### Table of defect formation energy and maximum gap near the Fermi level for point defects in crystals that contain silver

For 18 point defects in crystals that contain silver, the table gives the defect formation energy and maximum gap near the Fermi level as we calculate them with PBE, using VASP.

```
crystal     crystal structure                                                                  defect  defect formation energy (eV)  max. gap near the Fermi level (eV)
Ag2O                    Pn-3m                                            Ag vacancy, cell of 23 atoms                           0.6                                 0.2
Ag2O3                    Fdd2                               O vacancy (2-fold site), cell of 29 atoms                           0.3                                 0.3
Zn2InAgSe4                 Cm                                            In vacancy, cell of 31 atoms                           2.8                                 0.4
CuAgO                    Cmme                                            Ag vacancy, cell of 23 atoms                           0.4                                 0.4
NaAgTe                 P4/nmm                                            Na vacancy, cell of 23 atoms                           1.7                                 0.5
Ag2BrCl                  R-3m  Cl vacancy, −1.5% biaxial strain in the (0001) plane, cell of 27 atoms                           2.7                                 0.6
SrCdAg4O4                  C2                              Ag vacancy (site 2 of 2), cell of 29 atoms                           0.8                                 0.6
AgBiS2                   R-3m                                     Ag-on-Bi antisite, cell of 28 atoms                           1.4                                 0.7
GaInAg2S4                 I-4                              Ag vacancy (site 2 of 2), cell of 31 atoms                           1.1                                 0.8
AgBiP2Se6                   –                Bi-on-Se antisite (3-fold site), sheet, cell of 30 atoms                           1.1                                 0.8
Cs5AgSe3                P-62m                       Ag-on-Cs antisite (3-fold site), cell of 27 atoms                           1.6                                 0.9
CuAg3I4                 P-43m                                        O interstitial, cell of 33 atoms                           0.8                                 0.9
Al5AgS8                 F-43m              Ag-on-S antisite (next to 1 Ag and 3 Al), cell of 28 atoms                           3.9                                 0.9
LiAgO                   P-42m                                     Li-on-Ag antisite, cell of 24 atoms                          -2.3                                 1.0
CsAgO                  I4/mmm                                     Cs-on-Ag antisite, cell of 36 atoms                          -0.2                                 1.3
AgI                     I-4m2     Ag vacancy, +3% biaxial strain in the (001) plane, cell of 31 atoms                           0.7                                 1.5
ScAgO2               P6_3/mmc                                            Sc vacancy, cell of 31 atoms                          12.1                                 2.0
LiAgCl2                  P3m1                                     Cl-on-Li antisite, cell of 36 atoms                           4.1                                 2.2
```

Of all entries, the Sc vacancy in ScAgO2 shows the highest defect formation energy (12.1 eV) and the Li-on-Ag antisite in LiAgO the lowest defect formation energy (-2.3 eV). For these crystals, the maximum gap near the Fermi level tells us little about the defect formation energy: the two show no clear relation.

Defect energies refer to neutral defects, with atoms exchanged with the pure elements.